### Crystals with the fluorite structure: calculated lattice parameter a and Poisson's ratio

This memo covers 8 crystals with the fluorite structure. For each one the table gives the lattice parameter a and Poisson's ratio, calculated with SevenNet-l3i5 in SevenNet.

| crystal | a (Å) | Poisson's ratio |
|---|---|---|
| CrH2 | 4.107 | 0.35 |
| TiO2 | 4.838 | 0.38 |
| HfO2 | 5.076 | 0.31 |
| SnO2 | 5.143 | 0.39 |
| ZrO2 | 5.149 | 0.32 |
| TiF2 | 5.189 | 0.36 |
| NiSi2 | 5.435 | 0.45 |
| CeO2 | 5.465 | 0.33 |

Lattice parameter a and Poisson's ratio do not appear to be related in any obvious way here.